### Table of crystals of space group Fm-3m with band gap, density and effective electron mass

The table below lists the band gap, density and effective electron mass of 11 crystals of space group Fm-3m, all calculated with PBEsol in VASP 6.6.1.

| crystal | band gap (eV) | density (g/cm³) | electron mass (mₑ) |
|---|---|---|---|
| Rb2LuAgI6 | 2.0 | 4.983 | 0.2 |
| La2ScInO6 | 2.5 | 6.546 | 0.7 |
| ScPb2SbO6 | 2.7 | 8.541 | 0.3 |
| Li3As | 1.2 | 2.832 | 0.4 |
| Ca2FeH6 | 1.3 | 2.834 | 1.0 |
| Ba2MgWO6 | 2.9 | 7.311 | 1.0 |
| Mg2ZrSnO6 | 0.9 | 4.501 | 0.3 |
| Sr2CdWO6 | 2.9 | 6.777 | 2.1 |
| Ag2SeBr6 | 0.7 | 5.321 | 0.2 |
| ScTaPb2O6 | 2.5 | 9.226 | 0.3 |
| Cs3Sb | 0.8 | 4.673 | 0.2 |

There is a general tendency for the density to be higher when the band gap is larger, but it is a tendency, not a strict rule. Ca2FeH6 and Ag2SeBr6 go against the trend. The band gap is larger for Ca2FeH6 (1.3 eV versus 0.7 eV), but the density of Ca2FeH6 (2.834 g/cm³) is lower than that of Ag2SeBr6 (5.321 g/cm³). Among the 6 crystals that contain oxygen, the mean band gap is 2.4 eV. The remaining crystals give 1.2 eV. With PBEsol, calculated band gaps are usually smaller than the measured values.